The following table holds the density of states near the Fermi level, volume per atom and formation energy of 13 crystals of three elements. Each value was obtained from a PW91 calculation in SIESTA.

```
crystal	DOS within 0.2 eV of the Fermi level (states/eV per atom)	volume per atom (Å³)	formation energy (eV/atom)
Ba2CuSe3 (P-6)	0.910	40.16	-1.127
HgPtAs2 (R3m)	0.544	25.56	0.138
Li2MgSb (P6_3/mmc)	0.471	22.85	-0.351
BaSn2P2 (I4/mmm)	0.455	28.91	-0.290
MgHg2N2 (P-3m1)	0.355	14.50	0.302
HfTiSi4 (F222)	0.348	15.41	-0.495
TaInO2 (P-6m2)	0.345	14.39	-1.917
VWO5 (I4mm)	0.315	16.69	-2.232
SrSi2Pb2 (P-3m1)	0.270	29.68	-0.032
SrSi2Ge2 (P-3m1)	0.221	23.69	-0.181
In5Sb4N (R3m)	0.186	32.71	0.082
Hg2AsBr (R3m)	0.106	31.10	-0.327
CsHgCl3 (cubic perovskite)	0.037	31.19	-1.474
```

The density of states near the Fermi level is highest for Ba2CuSe3 (0.910 states/eV per atom). It is lowest for CsHgCl3 (0.037 states/eV per atom). In these data, the density of states near the Fermi level and the volume per atom appear unrelated.